Crystals of space group I-4 compared by static permittivity, volume per atom and refractive index

None of the values in this table are measured. The static permittivity, volume per atom and refractive index of these 8 crystals of space group I-4 come from r2SCAN calculations carried out in the unnamed code.

\begin{tabular}{lrrr}
\hline
crystal & static relative permittivity & volume per atom (Å³) & long-wavelength refractive index \\
\hline
AlPO4 & 3.7 & 15.4 & 1.45 \\
GaPO4 & 4.5 & 14.9 & 1.54 \\
SnSiO4 & 4.7 & 17.8 & 1.57 \\
BPO4 & 4.8 & 10.5 & 1.59 \\
LiGeBO4 & 6.3 & 10.0 & 1.69 \\
AlAgSiTe4 & 10.2 & 31.1 & 2.90 \\
HfSi4C5 & 12.7 & 11.3 & 2.92 \\
MgCdSi2As4 & 12.2 & 23.7 & 3.15 \\
\hline
\end{tabular}

As a rule, the crystals with a higher refractive index also have a higher static permittivity, though the rule is not strict. A counterexample is MgCdSi2As4, which has a higher refractive index than HfSi4C5 (3.15 against 2.92) and still a static permittivity that is lower (12.2 against 12.7).